The following table contains calculated values of the formation energy, volume per atom and density of states near the Fermi level for 11 crystals of space group R3m. The calculations were performed in VASP 6.6.1 with PBE. The mean atomic mass is included for reference. It is determined by the formula, not by the calculations.

| crystal | mean atomic mass (u) | formation energy (eV/atom) | volume per atom (Å³) | DOS within 0.2 eV of the Fermi level (states/eV per atom) |
|---|---|---|---|---|
| ZrNbSiGe | 71.2 | -0.462 | 18.76 | 0.6 |
| Zn3Cu2O5 | 40.3 | -1.002 | 12.13 | 0.6 |
| AlNiCu3 | 55.3 | -0.014 | 12.40 | 0.5 |
| In3Au2Pd | 140.8 | -0.213 | 23.05 | 0.4 |
| TiMoCN | 42.5 | -0.750 | 10.09 | 0.4 |
| GePbBiP | 129.9 | 0.328 | 31.94 | 0.4 |
| Si4Ge4SnC | 53.4 | 0.350 | 20.99 | 0.1 |
| In4As2PN | 81.8 | -0.004 | 25.23 | 0.1 |
| Si5Ge4Sn | 55.0 | 0.066 | 23.07 | 0.1 |
| Si2Ge7Sn | 68.3 | 0.053 | 24.26 | 0.1 |
| GaB4PN4 | 20.0 | -0.422 | 8.21 | 0.0 |

The largest volume per atom in the table belongs to GePbBiP (31.94 Å³). The smallest belongs to GaB4PN4 (8.21 Å³). The data indicate that mean atomic mass and volume per atom tend to increase together. A higher mean atomic mass is mostly accompanied by a larger volume per atom. One exception is ZrNbSiGe, compared with Si5Ge4Sn. Although the mean atomic mass of ZrNbSiGe is higher (71.2 u against 55.0 u), its volume per atom (18.76 Å³) is smaller than that of Si5Ge4Sn (23.07 Å³).